Formation energy, maximum atomic spin moment and volume per atom of crystals of space group Imma

Here are 10 crystals of space group Imma. We calculated their formation energy, maximum atomic spin moment and volume per atom with PBE+U, using VASP. One column doesn't come from the calculations: the mean atomic mass. You get that from the formula.

<table>
<tr><th>crystal</th><th>formation energy (eV/atom)</th><th>mean atomic mass (u)</th><th>max. spin moment of an atom (μB)</th><th>volume per atom (Å³)</th></tr>
<tr><td>CsNaCrF6</td><td>-2.88</td><td>35.76</td><td>2.0</td><td>17.3</td></tr>
<tr><td>RbCdFeF6</td><td>-2.73</td><td>40.86</td><td>4.4</td><td>17.6</td></tr>
<tr><td>Li2FeNiF7</td><td>-2.71</td><td>23.76</td><td>4.4</td><td>12.0</td></tr>
<tr><td>CsCoNiF6</td><td>-2.51</td><td>40.50</td><td>3.3</td><td>15.7</td></tr>
<tr><td>CsNiPdF5</td><td>-2.26</td><td>49.13</td><td>1.8</td><td>16.9</td></tr>
<tr><td>RbNiPdF5</td><td>-2.26</td><td>43.20</td><td>1.8</td><td>15.9</td></tr>
<tr><td>KNiPdF5</td><td>-2.25</td><td>37.40</td><td>1.8</td><td>15.2</td></tr>
<tr><td>CsNiPtF6</td><td>-2.18</td><td>55.63</td><td>1.8</td><td>17.2</td></tr>
<tr><td>LiVBiO4</td><td>-2.07</td><td>47.27</td><td>1.1</td><td>14.1</td></tr>
<tr><td>EuAl3In</td><td>-0.22</td><td>69.55</td><td>6.7</td><td>22.3</td></tr>
</table>

Now compare the mean atomic mass with the formation energy. A higher mean atomic mass mostly comes with a higher formation energy. Here's an exception. The mean atomic mass of RbCdFeF6, 40.86 u, is higher than the 37.40 u of KNiPdF5. Even so, the formation energy of RbCdFeF6 is lower: -2.73 eV/atom, where KNiPdF5 has -2.25 eV/atom.